# Log entry: density, band gap and volume per atom of crystals that contain calcium

Here are density, band gap and volume per atom for 8 crystals that contain calcium. All values come from PBE calculations run in the unnamed plane-wave code.

| crystal | density (g/cm³) | band gap (eV) | volume per atom (Å³) |
|---|---|---|---|
| SrCaCd4Sb4 (C2/m) | 5.800 | 0.00 | 30.47 |
| CaZrO3 (cubic perovskite) | 4.208 | 3.31 | 14.15 |
| Ca4MgGe4Pb3 (P-43m) | 5.111 | 0.00 | 29.69 |
| SrCaTi2O6 (P4/mmm) | 4.439 | 1.86 | 11.95 |
| CaZnIN (R3m) | 5.154 | 0.17 | 19.84 |
| SrCaTi4Pb2O12 (I4/mmm) | 6.290 | 1.90 | 12.22 |
| Ca2TaInO6 (P4/mmm) | 5.727 | 1.29 | 13.68 |
| CaAg4As2 (R-3m) | 7.271 | 0.00 | 20.27 |

Among the crystals, 4 contain oxygen. Their mean band gap is 2.09 eV, against 0.04 eV for the remaining ones. Roughly speaking, band gap runs against volume per atom: a larger volume per atom mostly goes with a smaller band gap. Not every pair follows it. For CaZrO3 the volume per atom is 14.15 Å³ and for SrCaTi2O6 it is 11.95 Å³, but the band gap of CaZrO3 (3.31 eV) is larger than that of SrCaTi2O6 (1.86 eV).